## Crystals of three elements: longitudinal speed of sound, density and elastic constant C12

In this section we look at 17 crystals of three elements, whose longitudinal speed of sound, density and elastic constant C12 were calculated with PET-OMAD-S in UPET and are given in the table below.

```
crystal	longitudinal speed of sound (km/s)	density (g/cm³)	C12 (GPa)
KBrF4 (I4/mcm)	3.288	3.0	18.40
LiMgSn (half-Heusler)	3.649	3.9	27.47
NaScSe2 (R-3m)	4.424	4.2	26.01
CsLiSe (P4/nmm)	2.991	4.3	12.18
GeSiC2 (P-4m2)	9.312	4.7	32.08
VGe2Sb (R3m)	4.012	6.9	53.21
ReW2O9 (P-3m1)	7.530	7.1	120.15
Mo6SbSe8 (R-3)	3.948	7.4	36.57
NbRhSi (half-Heusler)	6.298	7.5	137.09
W2Si3C5 (I-4m2)	6.296	7.5	104.53
AlInBi2 (R-3m)	2.860	8.4	27.65
HfGeO4 (I4_1/a)	6.450	8.5	176.34
GaMoAs (I4mm)	6.009	8.9	113.42
Zr4AgAu (P4/mmm)	4.023	9.0	71.81
Bi2TeO2 (I4/mmm)	3.609	9.7	73.20
InAg6Si (P4/mmm)	3.690	9.7	95.58
Ta3NbC4 (P4/mmm)	6.210	12.9	276.16
```

The table suggests that the density generally follows the elastic constant C12: crystals whose elastic constant C12 is higher mostly have a density that is higher too. ReW2O9 is one case that doesn't fit. Its elastic constant C12 of 120.15 GPa is higher than the 71.81 GPa of Zr4AgAu. Its density of 7.1 g/cm³ is lower than the 9.0 g/cm³ of Zr4AgAu.